Point defects in crystals that contain iron: change in volume per atom, substitution energy and distance to the site's neighbours

Listed below are the change in volume per atom, substitution energy and distance to the site's neighbours of 9 point defects in crystals that contain iron, as calculated in UPET 0.3.1 with PET-OMat-S.

| crystal | crystal structure | defect | change in volume (%) | substitution energy (eV) | mean distance to neighbours (Å) |
|---|---|---|---|---|---|
| ScFeGe | P-62m | Cr-doped, cell of 27 atoms | 0.734 | 0.48 | 2.5907 |
| LuFe2 | cubic Laves | Ni-doped, cell of 24 atoms | 0.491 | -0.40 | 2.5593 |
| In2FeS4 | spinel | Cr-doped, cell of 28 atoms | 0.449 | -0.23 | 2.3681 |
| Fe8Co3Ni | Pm-3m | Ge-doped, cell of 24 atoms | -0.348 | -1.35 | 2.3781 |
| ScTaFe2 | Heusler | Ni-doped, cell of 32 atoms | 0.292 | 0.00 | 2.6777 |
| FeCu2SnS4 | Fmm2 | Ga-doped, cell of 32 atoms | -1.621 | -0.88 | 2.3365 |
| FeAuPd6 | P4/mmm | Zn-doped, cell of 32 atoms | -0.766 | -0.95 | 2.7875 |
| Fe2CoGe | F-43m | Ru-doped, cell of 32 atoms | 0.952 | 1.14 | 2.5214 |
| Fe6Si | R-3m | Ru-doped, cell of 28 atoms | 1.265 | 0.73 | 2.4997 |

There is no evident relation in this table between the substitution energy of a crystal and its distance to the site's neighbours. Of the crystals in the table, Zn-doped FeAuPd6 has the largest distance to the site's neighbours (2.7875 Å) and Ga-doped FeCu2SnS4 the smallest (2.3365 Å). Energies are reported for neutral defects, the atoms being exchanged with the pure elements.